This table gives calculated values of the mean nearest-neighbour distance and minimum direct gap for 13 films with (110) faces that contain selenium. All values come from r2SCAN calculations run in VASP 6.6.1.

| crystal | crystal structure | film | mean nearest-neighbour distance (Å) | minimum direct gap (eV) |
|---|---|---|---|---|
| MgZnSe2(110) | I-42d | 8.2 Å | 2.436 | 2.93 |
| CaSe(110) | rock salt | 12.5 Å | 2.894 | 2.37 |
| Na2Se(110) | antifluorite | 4.8 Å | 2.834 | 2.70 |
| SrSe(110) | rock salt | 6.6 Å | 3.086 | 1.55 |
| ZnSe(110) | zinc blende | 12.0 Å | 2.414 | 2.25 |
| GaCuSe2(110) | I-42d | 3.9 Å | 2.340 | 2.34 |
| Cd2SeS(110) | – | 9 Å, S at the surface | 2.537 | 1.79 |
| GaAgSe2(110) | I-42d | 6.3 Å | 2.413 | 1.89 |
| HgSe(110) | zinc blende | 4.3 Å | 2.591 | 1.37 |
| Sr2SeS(110) | P4/mmm | 6.2 Å | 3.005 | 3.09 |
| Li2Se(110) | antifluorite | 8.5 Å | 2.523 | 3.77 |
| GeSnSe2(110) | Cmc2_1 | 12.5 Å | 2.609 | 1.30 |
| TlCuSe2(110) | I-42d | 4.1 Å | 2.400 | 0.38 |

The mean nearest-neighbour distance does not follow the minimum direct gap in any clear way here. The largest mean nearest-neighbour distance in the table belongs to SrSe(110) and the smallest mean nearest-neighbour distance to GaCuSe2(110).